# Debye temperature and Poisson's ratio for a set of crystals that contain tantalum

Listed here are 11 crystals that contain tantalum with their Debye temperature and Poisson's ratio, all calculated at the PET-OMAD-S level using UPET.

```json
[
  {"crystal": "Ta2NbW3", "structure": "Cmmm", "elastic Debye temperature (K)": 261, "Poisson's ratio": 0.3675},
  {"crystal": "TaNbC", "structure": "P3m1", "elastic Debye temperature (K)": 391, "Poisson's ratio": 0.3099},
  {"crystal": "TaNbP2", "structure": "P-6m2", "elastic Debye temperature (K)": 324, "Poisson's ratio": 0.3657},
  {"crystal": "YTaSe4", "structure": "P2/c", "elastic Debye temperature (K)": 214, "Poisson's ratio": 0.3408},
  {"crystal": "Ta3Nb3P4N2", "structure": "C2", "elastic Debye temperature (K)": 468, "Poisson's ratio": 0.2849},
  {"crystal": "Ta5Pt3Si8", "structure": "Pm", "elastic Debye temperature (K)": 298, "Poisson's ratio": 0.3581},
  {"crystal": "Ta4AsP3", "structure": "C2", "elastic Debye temperature (K)": 395, "Poisson's ratio": 0.2752},
  {"crystal": "HfTa2W2C5", "structure": "C2/m", "elastic Debye temperature (K)": 484, "Poisson's ratio": 0.2808},
  {"crystal": "Ta6Si2B", "structure": "P-62m", "elastic Debye temperature (K)": 371, "Poisson's ratio": 0.2763},
  {"crystal": "TiTaSi2Ge2", "structure": "C2", "elastic Debye temperature (K)": 489, "Poisson's ratio": 0.2109},
  {"crystal": "Hf3Ta2Nb2N7", "structure": "R3m", "elastic Debye temperature (K)": 494, "Poisson's ratio": 0.2831}
]
```

Crystals with a higher Debye temperature tend to have a lower Poisson's ratio. Not every pair fits. Ta3Nb3P4N2 has a Debye temperature of 468 K and Ta6Si2B one of 371 K, yet the Poisson's ratio of Ta3Nb3P4N2 (0.2849) is higher than that of Ta6Si2B (0.2763). The tendency also fails for Hf3Ta2Nb2N7 and Ta4AsP3, where Hf3Ta2Nb2N7 has the higher Debye temperature, at 494 K against 395 K, while its Poisson's ratio of 0.2831 is higher than the 0.2752 of Ta4AsP3. TiTaSi2Ge2 and Hf3Ta2Nb2N7 have nearly the same Debye temperature (489 K and 494 K) but clearly different Poisson's ratios (0.2109 and 0.2831).